Here are 8 sheets that contain selenium with their band gap, ionisation energy and electron affinity. The values were calculated with PBEsol, using VASP 6.6.1.

\begin{tabular}{lrrr}
\hline
crystal & band gap (eV) & ionisation energy (eV) & electron affinity (eV) \\
\hline
IrMoSe4 & 0.20 & 4.6 & 4.40 \\
Zr3PtSe8 & 0.22 & 5.3 & 5.12 \\
BiSb3TeSe5 & 0.53 & 5.4 & 4.92 \\
SnPHSe3 & 1.41 & 5.3 & 3.90 \\
MgSc2Se4 & 1.44 & 5.6 & 4.18 \\
As2Se2S & 1.51 & 5.3 & 3.80 \\
WMo2Se2S4 & 1.75 & 5.6 & 3.89 \\
CdMoSeO6 & 3.34 & 8.5 & 5.12 \\
\hline
\end{tabular}

CdMoSeO6 has the largest band gap in the table, at 3.34 eV. The smallest band gap belongs to IrMoSe4, at 0.20 eV. There is a tendency for a larger band gap to go with a higher ionisation energy. It is a tendency, not a strict rule. The tendency does not hold for As2Se2S and BiSb3TeSe5. Although As2Se2S has a larger band gap (1.51 eV against 0.53 eV), its ionisation energy (5.3 eV) is lower than that of BiSb3TeSe5 (5.4 eV).